## Minimum direct gaps for crystals that contain hafnium

I computed minimum direct gaps for 10 crystals that contain hafnium with r2SCAN+rVV10, using VASP. The results are in the table. I relaxed all crystal structures with PBEsol before these calculations. The mean atomic mass follows from the formula alone.

| crystal | minimum direct gap (eV) | mean atomic mass (u) |
|---|---|---|
| BaSrHfTiO6 (F-43m) | 2.94 | 54.73 |
| SrHf2PbO6 (Amm2) | 3.99 | 74.78 |
| BaHfN2 (R3m) | 2.58 | 85.96 |
| HfSnO4 (I4_1/amd) | 3.07 | 60.20 |
| ZrHf3O8 (Cmmm) | 4.03 | 62.89 |
| HfO2 (Pca2_1) | 5.16 | 70.16 |
| HfTiPb2O6 (P4/mmm) | 1.98 | 73.68 |
| ZrHf2TiO8 (Cmmm) | 3.08 | 52.01 |
| HfGe3O8 (P2/m) | 2.19 | 43.70 |
| HfO2 (P4_2/nmc) | 5.30 | 70.16 |

The minimum direct gap ranges from 1.98 eV for HfTiPb2O6 to 5.30 eV for HfO2 (P4_2/nmc). The mean atomic mass does not track the minimum direct gap here, as far as I can see. Crystals that contain titanium (3 of them) show a mean minimum direct gap of 2.67 eV. The others show 3.76 eV.